## Crystals that contain nitrogen: band gap, refractive index and effective electron mass

Given: the band gap, refractive index and effective electron mass of 10 crystals that contain nitrogen, as calculated with r2SCAN in the unnamed code. All crystal structures had first been relaxed with PBE.

\begin{tabular}{lrrrr}
\hline
crystal & structure & band gap (eV) & long-wavelength refractive index & electron mass (mₑ) \\
\hline
ZrSi4GeN8 & Pm & 3.137 & 2.19 & 0.757 \\
Al3GaIn2N6 & P1 & 2.283 & 2.32 & 0.226 \\
YAlN2 & C2/m & 2.337 & 2.33 & 0.333 \\
Hf3Ge3N8 & P-6 & 1.899 & 2.33 & 0.327 \\
ScGa5N6 & P3m1 & 2.268 & 2.40 & 0.203 \\
Y2ScAlN4 & Cm & 2.265 & 2.42 & 0.392 \\
Sc3AlGa2N6 & Cm & 2.857 & 2.42 & 0.332 \\
YScAlInN4 & Cm & 2.042 & 2.44 & 0.269 \\
YGa5N6 & P3m1 & 1.885 & 2.46 & 0.178 \\
Hf3Si3N8 & Imm2 & 1.676 & 2.58 & 0.501 \\
\hline
\end{tabular}

Where the band gap is larger, the refractive index tends to be lower. Sc3AlGa2N6 and Hf3Ge3N8 go against it. Although the band gap of Sc3AlGa2N6 (2.857 eV) is larger than that of Hf3Ge3N8 (1.899 eV), its refractive index (2.42) is higher than the 2.33 of Hf3Ge3N8.